Oxygen vacancies: gap between filled and empty levels, defect formation energy, maximum shift of a host atom and outward shift of the neighbours

Below are LDA results for 9 oxygen vacancies. The calculations were run in VASP 6.6.1 and give the gap between filled and empty levels, defect formation energy, maximum shift of a host atom and outward shift of the neighbours of each crystal.

```
crystal    crystal structure                                                              defect  gap between filled and empty levels (eV)  defect formation energy (eV)  max. shift of a host atom (Å)  mean outward shift of neighbours (Å)
Mn2MoSnO7                 Cm                           O vacancy (site 1 of 5), cell of 32 atoms                                       0.0                           3.0                            0.7                                  -0.2
Mg2ZnO3               P2_1/m                 O vacancy (next to 3 Mg and 3 Zn), cell of 23 atoms                                       2.4                           5.7                            0.3                                  -0.1
SnO2                P4_2/mnm  O vacancy, +3% biaxial strain in the (001) plane, cell of 23 atoms                                       1.1                           4.5                            0.1                                   0.0
MgSn2O4                 Imma                           O vacancy (3-fold site), cell of 27 atoms                                       0.6                           3.9                            0.4                                   0.0
Mg2NbAlO6                 R3                           O vacancy (site 2 of 2), cell of 39 atoms                                       0.7                           7.2                            0.1                                   0.0
LaYO3                   P3m1                           O vacancy (4-fold site), cell of 29 atoms                                       0.4                           7.2                            0.1                                   0.0
MgO                rock salt                                         O vacancy, cell of 53 atoms                                       2.7                           7.6                            0.0                                   0.0
Y3ScO6                    R3                           O vacancy (site 1 of 2), cell of 29 atoms                                       1.0                           7.3                            0.1                                   0.1
WO3                ReO3 type                                         O vacancy, cell of 31 atoms                                       0.0                           0.6                            0.1                                   0.1
```

The defect formation energy of the O vacancy in MgO is the highest in this set, at 7.6 eV. At the other end, the O vacancy in WO3 has a defect formation energy of 0.6 eV. Sorting by gap between filled and empty levels roughly sorts the crystals by defect formation energy as well. Where the gap between filled and empty levels is larger, the defect formation energy is usually higher. The O vacancy in SnO2 and the O vacancy in LaYO3 run against this trend. The O vacancy in SnO2 has the larger gap between filled and empty levels (1.1 eV against 0.4 eV). Yet its defect formation energy is lower, at 4.5 eV against 7.2 eV. Splitting the table helps here. The 3 crystals that contain tin average 3.8 eV in defect formation energy, and the rest average 5.9 eV. Defect energies are given for neutral defects. The reference for exchanged atoms is the pure elements.